For this entry we calculated the band gaps of 11 crystals of space group P-3m1, using PBE as implemented in GPAW 26.7.0. The crystal structures were relaxed beforehand with rev-vdW-DF2, not with the method used for these values. The mean atomic mass is not a calculated result. It follows directly from the formula.

| crystal | band gap (eV) | mean atomic mass (u) |
|---|---|---|
| Al2Ge2S5 | 0.00 | 39.9 |
| CdGe2Cl6 | 2.57 | 52.3 |
| Ge2Sb2S5 | 0.38 | 61.0 |
| WMoS4 | 0.87 | 68.0 |
| CdGe2Br6 | 2.19 | 81.9 |
| HfMo2Se6 | 0.00 | 93.8 |
| Mo3Te2Se4 | 0.00 | 95.4 |
| MoTeSe | 0.44 | 100.8 |
| Sn3Te2Se4 | 0.00 | 103.0 |
| Ga2GeSb2Te7 | 0.00 | 112.4 |
| CdGe2I6 | 1.88 | 113.2 |

In this table, the mean atomic mass and the band gap show no clear relation to each other. The mean atomic mass barely differs between Ga2GeSb2Te7 (112.4 u) and CdGe2I6 (113.2 u). The band gap does: 0.00 eV against 1.88 eV. For CdGe2Cl6 2.57 eV, CdGe2Br6 2.19 eV, CdGe2I6 1.88 eV, where one element steps down its group, the band gap drops steadily from one member to the next. As a rule, PBE gives band gaps that are smaller than those measured.